We calculated the mean nearest-neighbour distance and density of 9 crystals of space group I4/m with PET-OMAD-S. The runs were done in UPET. The table shows the results. Note on the mean atomic mass: it is taken from the formula. It was not calculated.

| crystal | mean nearest-neighbour distance (Å) | density (g/cm³) | mean atomic mass (u) |
|---|---|---|---|
| AgW4 | 2.720 | 17.56 | 168.6 |
| Mg4ZnO5 | 2.099 | 4.26 | 24.3 |
| Nb4N5 | 2.102 | 7.37 | 49.1 |
| SrTiO3 | 1.931 | 4.37 | 36.7 |
| TiAlBi2O6 | 2.036 | 8.60 | 58.9 |
| TaMo4 | 2.722 | 11.92 | 113.0 |
| Sr2ZrTiO6 | 2.096 | 5.37 | 41.0 |
| Nb5As4 | 2.634 | 7.67 | 84.9 |
| Nb4C5 | 2.156 | 6.77 | 48.0 |

Crystals with a larger mean nearest-neighbour distance mostly have a higher mean atomic mass. Mg4ZnO5 is an exception. Its mean nearest-neighbour distance is larger than that of TiAlBi2O6 (2.099 Å against 2.036 Å). But its mean atomic mass is lower: 24.3 u against 58.9 u. The mean nearest-neighbour distance ranges from 1.931 Å for SrTiO3 to 2.722 Å for TaMo4.